## Computed volume per atom and density of selected crystals that contain phosphorus

The following entries cover 6 crystals that contain phosphorus. Their volume per atom and density are calculated values, obtained with PBEsol in Quantum ESPRESSO. Mean atomic masses are derived from the formulae, not from the calculations.

| crystal | structure | mean atomic mass (u) | volume per atom (Å³) | density (g/cm³) |
|---|---|---|---|---|
| LiAlPCl | P6_3mc | 25.1 | 22.5 | 1.9 |
| Al2InAs2P | I-4m2 | 58.3 | 23.6 | 4.1 |
| In4SbAs2P | Pmm2 | 95.2 | 29.0 | 5.5 |
| Mo2AsPO | P2/m | 62.8 | 16.9 | 6.2 |
| TiMoP | Pmn2_1 | 58.3 | 14.0 | 6.9 |
| ZrNbP | Pnma | 71.7 | 16.6 | 7.2 |

- Crystals with a larger volume per atom tend to have a lower density, although the relation is not strict.
- One exception is In4SbAs2P: its volume per atom of 29.0 Å³ is larger than the 22.5 Å³ of LiAlPCl, but its density, 5.5 g/cm³, is higher than that of LiAlPCl, 1.9 g/cm³.
- Although In4SbAs2P has the larger volume per atom, it is the denser of the two because its atoms are heavier on average, at 95.2 u against 25.1 u for LiAlPCl. Density is mean atomic mass divided by volume per atom, so this accounts for the difference.
- At one end of the range stands In4SbAs2P, with a volume per atom of 29.0 Å³. At the other stands TiMoP, with 14.0 Å³.

These calculations say nothing about whether each crystal can be prepared, and some of them exist only on paper.